**Results for crystals of space group P-3m1 that contain sulfur: electronic permittivity and elastic constant C11**

Calculations with PBE+D3(BJ) in VASP 6.6.1 give the electronic permittivity and elastic constant C11 for each of the 8 crystals of space group P-3m1 that contain sulfur in the table.

```
crystal  electronic relative permittivity  C11 (GPa)
ZrSnS4                               8.92      132.8
HfSnS4                               8.23      137.2
ZrHfS4                               9.61      142.7
PtSn2S6                             10.75      151.9
Al2S3                                6.35      164.7
PtSnS4                              12.07      165.8
MoSeS                               13.64      207.3
WSeS                                12.39      226.2
```

There is a general trend in the table. When the electronic permittivity is higher, the elastic constant C11 is in most cases higher as well. Not every pair follows the tendency. ZrSnS4 has the higher electronic permittivity (8.92, compared with 6.35 for Al2S3), yet its elastic constant C11 is lower (132.8 GPa, compared with 164.7 GPa). The highest electronic permittivity belongs to MoSeS, at 13.64. The lowest electronic permittivity belongs to Al2S3, at 6.35.